### Table of maximum gap near the Fermi level and maximum shift of a host atom for iron vacancies

In this experiment the maximum gap near the Fermi level and maximum shift of a host atom of 7 iron vacancies were computed with r2SCAN, and the unnamed code was used for all runs. The table collects the results.

```
crystal,crystal structure,defect,max. gap near the Fermi level (eV),max. shift of a host atom (Å)
KFeSe2,C2/c,"Fe vacancy, cell of 31 atoms",0.26,0.695
CaFeSeO,Pnma,"Fe vacancy, cell of 31 atoms",0.35,0.364
CsFeS2,Immm,"Fe vacancy, cell of 31 atoms",0.36,0.184
BiFeO3,R3c,"Fe vacancy, cell of 39 atoms",0.57,0.270
Sr2FeO3,Immm,"Fe vacancy, cell of 29 atoms",0.63,0.289
FeS2,Pnnm,"Fe vacancy, cell of 23 atoms",0.63,0.086
LiLa2FeO6,R-3,"Fe vacancy, cell of 39 atoms",0.67,0.099
```

- As a rule, where the maximum shift of a host atom is larger, the maximum gap near the Fermi level is smaller.
- Compare the Fe vacancy in Sr2FeO3 with the Fe vacancy in CsFeS2: although the Fe vacancy in Sr2FeO3 has the larger maximum shift of a host atom, 0.289 Å as opposed to 0.184 Å, its maximum gap near the Fermi level (0.63 eV) is larger than that of the Fe vacancy in CsFeS2 (0.36 eV).
- Of all crystals in the table, the Fe vacancy in KFeSe2 has the largest maximum shift of a host atom, at 0.695 Å, and the Fe vacancy in FeS2 the smallest, at 0.086 Å.